The effective hole mass and volume per atom below were calculated for 7 crystals of space group P3m1 that contain selenium with rev-vdW-DF2, using VASP.

| crystal | hole mass (mₑ) | volume per atom (Å³) |
|---|---|---|
| ScGeBi3Se7 | 0.3 | 26.93 |
| Mo4Te7Se | 1.6 | 24.70 |
| W3Te4Se2 | 0.7 | 24.51 |
| Ga4Se3S | 0.2 | 24.13 |
| ZrSn4Se2S8 | 0.6 | 23.54 |
| Hf4SeS7 | 0.3 | 22.61 |
| W3MoSe7S | 1.0 | 20.24 |

At 26.93 Å³, the volume per atom of ScGeBi3Se7 is the largest in the table. At 20.24 Å³, that of W3MoSe7S is the smallest. There is no clear link between effective hole mass and volume per atom here.